# Crystals of space group P-3m1 that contain sulfur: density of states near the Fermi level, net spin moment per atom and degree of spin polarisation near the Fermi level

Below are density of states near the Fermi level, net spin moment per atom and degree of spin polarisation near the Fermi level of 9 crystals of space group P-3m1 that contain sulfur. None of the values is measured. They were computed in VASP with PBE.

| crystal | DOS within 0.2 eV of the Fermi level (states/eV per atom) | net moment per atom (μB) | degree of spin polarisation (%) |
|---|---|---|---|
| Ba2ZrVS6 | 0.37 | 0.1 | 57.6 |
| Sr2ZrVS6 | 0.37 | 0.1 | 55.2 |
| Ca2ZrVS6 | 0.39 | 0.1 | 53.6 |
| ZrVPb2S6 | 0.31 | 0.1 | 44.9 |
| Cs2BaTiS4 | 0.79 | 0.1 | 35.8 |
| Ce2SO2 | 1.81 | 0.4 | 97.9 |
| LiVS2 | 0.94 | 0.5 | 96.2 |
| NaVS2 | 1.08 | 0.5 | 100.0 |
| TiFeS2 | 0.76 | 0.5 | 59.8 |

At the top of the density of states near the Fermi level range is Ce2SO2, with 1.81 states/eV per atom. At the bottom is ZrVPb2S6, with 0.31 states/eV per atom. The density of states near the Fermi level and the net spin moment per atom tend to rise together. Crystals with a higher density of states near the Fermi level mostly have a larger net spin moment per atom. The trend fails for Ce2SO2 and LiVS2. By density of states near the Fermi level, Ce2SO2 is ahead: 1.81 states/eV per atom against 0.94 states/eV per atom. By net spin moment per atom, the result is smaller for Ce2SO2: 0.4 μB against 0.5 μB. Split the table by whether the crystals contain zirconium. The 4 that do average 0.36 states/eV per atom in density of states near the Fermi level. The rest average 1.08 states/eV per atom.